Below we give the band gaps for 6 crystals of space group Immm that contain nitrogen, as calculated with LDA in VASP 6.6.1. We relax all crystal structures with PBE before these calculations. We derive the mean atomic mass from each formula, independently of the calculations.

<table>
<tr><th>crystal</th><th>mean atomic mass (u)</th><th>band gap (eV)</th></tr>
<tr><td>Y3In2N5</td><td>57</td><td>1.37</td></tr>
<tr><td>Sc3In2N5</td><td>43</td><td>1.01</td></tr>
<tr><td>Sc2AlN3</td><td>26</td><td>0.38</td></tr>
<tr><td>HfTi2CN2</td><td>52</td><td>0.00</td></tr>
<tr><td>ZrTi2N3</td><td>38</td><td>0.00</td></tr>
<tr><td>HfTi2N3</td><td>53</td><td>0.00</td></tr>
</table>

We find no clear trend linking the band gap to the mean atomic mass across these crystals. For the 3 entries that contain titanium, the average band gap comes to 0.00 eV, while the remaining entries average 0.92 eV.